We calculated change in volume per atom, distance to the site's neighbours and density of states near the Fermi level for 15 point defects in crystals that contain indium. The method was r2SCAN+rVV10, and the program was the unnamed code.

\begin{tabular}{lrrrrr}
\hline
crystal & crystal structure & defect & change in volume (\%) & mean distance to neighbours (Å) & DOS within 0.4 eV of the Fermi level (states/eV per atom) \\
\hline
Sc4InN3 & P6\_3/mmc & Zr-doped, cell of 48 atoms & 0.144 & 2.179 & 0.25 \\
In2Te3 & R-3m & P-doped, cell of 35 atoms & 3.597 & 3.044 & 0.14 \\
Ba10Al10InBi & Pmm2 & 5\% Y & -0.945 & 3.926 & 0.46 \\
Mg2AlIn & P2/m & Zn-doped, cell of 32 atoms & -0.322 & 3.096 & 0.37 \\
InAg6Sn & Pmm2 & Ge-doped, cell of 32 atoms & -0.801 & 2.989 & 0.28 \\
In2Ni3Se2 & R-3m & Al-doped, cell of 28 atoms & 1.904 & 2.408 & 0.42 \\
In7Pd3 & Im-3m & Ni-doped, cell of 40 atoms & -0.800 & 2.714 & 0.22 \\
ScGaInSb3 & I4mm & Hg-doped, cell of 30 atoms & -0.457 & 2.994 & 0.43 \\
In4Te3 & R-3m & Pb-doped, cell of 28 atoms & 1.291 & 3.199 & 0.38 \\
InPd3 & I4/mmm & Ni-doped, cell of 32 atoms & -0.768 & 2.771 & 0.54 \\
Al3In & R-3m & Sn-doped, −1.5\% biaxial strain in the (111) plane, cell of 36 atoms & -0.091 & 2.965 & 0.39 \\
InNi & CsCl type & 25\% Co & 0.729 & 2.692 & 0.37 \\
Ti2In5 & P4/mbm & Cd-doped, cell of 28 atoms & -0.083 & 3.034 & 0.65 \\
Zr6In2Co & P-62m & 25\% Mg & -0.127 & 3.119 & 1.07 \\
InGe2SbTe5 & P3m1 & I-doped, cell of 36 atoms & 0.957 & 3.284 & 0.28 \\
\hline
\end{tabular}

No clear pattern links the change in volume per atom to the density of states near the Fermi level in this set. The density of states near the Fermi level ranges from 0.14 states/eV per atom for P-doped In2Te3 to 1.07 states/eV per atom for Zr6In2Co with 25% Mg.